Maximum shift of a host atom and maximum gap near the Fermi level of point defects in crystals that contain silicon

For 7 point defects in crystals that contain silicon we have calculated the maximum shift of a host atom and maximum gap near the Fermi level with r2SCAN, using VASP 6.6.1, and the results are collected in the following table.

```
crystal    crystal structure                                               defect  max. shift of a host atom (Å)  max. gap near the Fermi level (eV)
Si3Ge4Sn               P-43m                    Si interstitial, cell of 33 atoms                           0.14                                0.29
BaSi2                 P4_332                     N interstitial, cell of 25 atoms                           0.27                                0.31
SiC                     P3m1           Si vacancy (site 5 of 5), cell of 39 atoms                           0.32                                0.57
Si5Ge3                  Amm2                    Ge interstitial, cell of 33 atoms                           0.14                                0.64
ZrSi4GeN8                I-4           N vacancy (next to 2 Si), cell of 27 atoms                           0.32                                0.78
Si3SnO8                 Cmmm  O vacancy (next to 2 Si and 1 Sn), cell of 23 atoms                           0.50                                3.33
Ga2Si2O7                C2/m                  Si-on-Ga antisite, cell of 33 atoms                           0.66                                4.09
```

Of the crystals in the table, the Si-on-Ga antisite in Ga2Si2O7 has the largest maximum gap near the Fermi level, 4.09 eV, and the Si interstitial in Si3Ge4Sn the smallest, 0.29 eV. In most cases, a crystal with a larger maximum shift of a host atom also has a larger maximum gap near the Fermi level, though this should be read as a tendency rather than a strict rule. The tendency does not hold for the N interstitial in BaSi2 and the Ge interstitial in Si5Ge3. With a larger maximum shift of a host atom (0.27 Å against 0.14 Å), the N interstitial in BaSi2 still has a smaller maximum gap near the Fermi level (0.31 eV against 0.64 eV). For the 3 crystals that contain germanium, the mean maximum gap near the Fermi level is 0.57 eV, and for all the others it is 2.08 eV.